# Table of density of states near the Fermi level and volume per atom for crystals that contain silicon

For 16 crystals that contain silicon, the density of states near the Fermi level and volume per atom were calculated in VASP 6.6.1 with r2SCAN, and the table collects the results.

```json
[
  {"crystal": "HfSi2 (Fddd)", "DOS within 0.2 eV of the Fermi level (states/eV per atom)": 0.29, "volume per atom (Å³)": 15.96},
  {"crystal": "ZrTi2VSi4 (Pmm2)", "DOS within 0.2 eV of the Fermi level (states/eV per atom)": 0.50, "volume per atom (Å³)": 15.40},
  {"crystal": "BaPtSi3 (I4mm)", "DOS within 0.2 eV of the Fermi level (states/eV per atom)": 0.33, "volume per atom (Å³)": 19.71},
  {"crystal": "ThIr2Si2 (P4/nmm)", "DOS within 0.2 eV of the Fermi level (states/eV per atom)": 0.46, "volume per atom (Å³)": 17.37},
  {"crystal": "SiGe5Sn4 (R3m)", "DOS within 0.2 eV of the Fermi level (states/eV per atom)": 0.08, "volume per atom (Å³)": 27.34},
  {"crystal": "Pt3SiGe (Cmcm)", "DOS within 0.2 eV of the Fermi level (states/eV per atom)": 0.33, "volume per atom (Å³)": 15.51},
  {"crystal": "Ti2Ru3MoSi3 (Amm2)", "DOS within 0.2 eV of the Fermi level (states/eV per atom)": 0.70, "volume per atom (Å³)": 14.15},
  {"crystal": "VMoSi4 (C2/m)", "DOS within 0.2 eV of the Fermi level (states/eV per atom)": 0.33, "volume per atom (Å³)": 12.99},
  {"crystal": "Ti3Co3Si2Ge (P-6)", "DOS within 0.2 eV of the Fermi level (states/eV per atom)": 0.68, "volume per atom (Å³)": 12.96},
  {"crystal": "Ti2Co3PtSi2 (Pm)", "DOS within 0.2 eV of the Fermi level (states/eV per atom)": 0.73, "volume per atom (Å³)": 12.79},
  {"crystal": "Co2PtSi6 (P-3m1)", "DOS within 0.2 eV of the Fermi level (states/eV per atom)": 0.24, "volume per atom (Å³)": 13.55},
  {"crystal": "SiSn2 (Imma)", "DOS within 0.2 eV of the Fermi level (states/eV per atom)": 0.06, "volume per atom (Å³)": 29.62},
  {"crystal": "Cs4Si3Te3 (Fmm2)", "DOS within 0.2 eV of the Fermi level (states/eV per atom)": 0.30, "volume per atom (Å³)": 43.34},
  {"crystal": "CaSiGe (R3m)", "DOS within 0.2 eV of the Fermi level (states/eV per atom)": 0.19, "volume per atom (Å³)": 23.14},
  {"crystal": "Si2GeSn5 (Cm)", "DOS within 0.2 eV of the Fermi level (states/eV per atom)": 0.01, "volume per atom (Å³)": 29.49},
  {"crystal": "Co2Pd2IrSi5 (P4mm)", "DOS within 0.2 eV of the Fermi level (states/eV per atom)": 0.52, "volume per atom (Å³)": 12.38}
]
```

Crystals with a higher density of states near the Fermi level mostly had a smaller volume per atom. A counterexample was ThIr2Si2 compared with Co2PtSi6. Its density of states near the Fermi level of 0.46 states/eV per atom exceeded the 0.24 states/eV per atom of Co2PtSi6, but its volume per atom of 17.37 Å³ was larger than the 13.55 Å³ of Co2PtSi6. Averaged over the 4 crystals that contain titanium, the density of states near the Fermi level was 0.65 states/eV per atom, compared with 0.26 states/eV per atom for the others. The lowest density of states near the Fermi level in the table belonged to Si2GeSn5 (0.01 states/eV per atom), the highest to Ti2Co3PtSi2 (0.73 states/eV per atom).